### On the substitution energy and change in volume per atom of yttrium-doped crystals

For 11 yttrium-doped crystals, the table gives the substitution energy and change in volume per atom as calculated with r2SCAN in the unnamed plane-wave code.

```
crystal,crystal structure,defect,substitution energy (eV),change in volume (%)
WO3,P4/nmm,"Y-doped, cell of 32 atoms",3.715,5.91
MgVO2,C2/m,"Y-doped, cell of 32 atoms",1.509,3.18
LiNbO3,R3c,"Y-doped, cell of 40 atoms",3.782,3.16
ZrHfC,Pmn2_1,"Y-doped, cell of 24 atoms",1.099,1.77
Zr3HfO8,I-42m,"Y-doped, cell of 48 atoms",2.580,1.02
Cu2ZnSnSe4,I-4,"Y-doped, cell of 32 atoms",-2.925,0.95
Ce2ZrS6,P-3m1,"Y-doped, cell of 36 atoms",0.704,-0.22
PaN,rock salt,"Y-doped, cell of 54 atoms",-0.279,-0.24
ThGa2,P6/mmm,"Y-doped, cell of 24 atoms",-0.123,-0.70
SrTiO3,I4/mcm,"Y-doped, cell of 40 atoms",-0.390,-0.80
BaTiO3,Amm2,"Y-doped, cell of 40 atoms",-0.180,-2.66
```

Of the crystals in the table, Y-doped WO3 has the largest change in volume per atom, 5.91 %, and Y-doped BaTiO3 the smallest change in volume per atom, −2.66 %. Crystals with a larger change in volume per atom tend to have a higher substitution energy as well, though not without exception. Compare Y-doped Cu2ZnSnSe4 and Y-doped ThGa2: the first has the larger change in volume per atom, 0.95 % against −0.70 %, but its substitution energy is lower, −2.925 eV against −0.123 eV. The defects are neutral, and their energies refer to atoms exchanged with the pure elements.